Computed transverse speed of sound and volume per atom of selected crystals of three elements

The transverse speed of sound and volume per atom of 17 crystals of three elements were computed with UPET 0.3.1, using PET-OMat-S, and are shown in the following table.

```
crystal       structure  transverse speed of sound (km/s)  volume per atom (Å³)
In2AuSb3             Cc                             0.776                  34.3
In4AuSb5             Cm                             1.174                  35.1
Cu3Pd3Sn2           R3m                             1.338                  15.6
Zn2HgTe3           Imm2                             1.731                  31.8
Pt4Se3S             P-1                             1.848                  19.6
ScAuGe     half-Heusler                             2.063                  20.7
CuAgIr             P3m1                             2.173                  14.6
Mg5Se4S             R3m                             2.293                  26.2
Pd2SiGe          P2_1/m                             2.359                  15.9
Fe3Pd2Pt         P4/mmm                             2.634                  13.9
AlCo3Ni4           P2/m                             3.148                  11.1
Cr2Cu2C          P4/mmm                             3.487                  11.7
HfSi2C3            P3m1                             3.503                  12.4
VWO5               Pmm2                             3.545                  13.3
Y2PN             P4/mmm                             3.862                  19.1
ScInN2             C2/m                             4.055                  12.3
Al9CoNi5             R3                             4.130                  13.8
```

The volume per atom ranges from 11.1 Å³ for AlCo3Ni4 to 35.1 Å³ for In4AuSb5. There is a tendency for the transverse speed of sound to be lower when the volume per atom is larger. The tendency does not hold for Mg5Se4S and Cu3Pd3Sn2. With 26.2 Å³ against 15.6 Å³, Mg5Se4S has the larger volume per atom, but with 2.293 km/s against 1.338 km/s, its transverse speed of sound is higher. The mean volume per atom is 30.0 Å³ for the 3 crystals that contain gold and 16.5 Å³ for all others. The volume per atom hardly differs between Fe3Pd2Pt (13.9 Å³) and Al9CoNi5 (13.8 Å³), while the transverse speed of sound does: 2.634 km/s for Fe3Pd2Pt, 4.130 km/s for Al9CoNi5.